# Results for crystals of space group I-4: effective electron masses

The table below lists the effective electron masses I have calculated so far for 8 crystals of space group I-4, using PBE in GPAW 26.7.0. The crystal structures used here had already been relaxed with r2SCAN before I ran these calculations. The mean atomic mass in the table is not a calculated result. It follows directly from the formula of each crystal.

| crystal | mean atomic mass (u) | electron mass (mₑ) |
|---|---|---|
| BPO4 | 18 | 0.58 |
| AlGaCdS4 | 48 | 0.24 |
| Ga2CdS4 | 54 | 0.22 |
| Be4HgTe5 | 87 | 1.08 |
| Mg4HgTe5 | 94 | 0.16 |
| ZnGaInTe4 | 109 | 0.10 |
| Zn4HgTe5 | 110 | 0.06 |
| Cd4HgTe5 | 129 | 0.04 |

- The effective electron mass ranges from 0.04 mₑ for Cd4HgTe5 to 1.08 mₑ for Be4HgTe5.
- As far as I can see, the mean atomic mass tends to run against the effective electron mass: where the effective electron mass is larger, the mean atomic mass is usually lower.
- I note an exception in Be4HgTe5 compared with AlGaCdS4: its effective electron mass is larger (1.08 mₑ versus 0.24 mₑ), while its mean atomic mass is higher (87 u versus 48 u).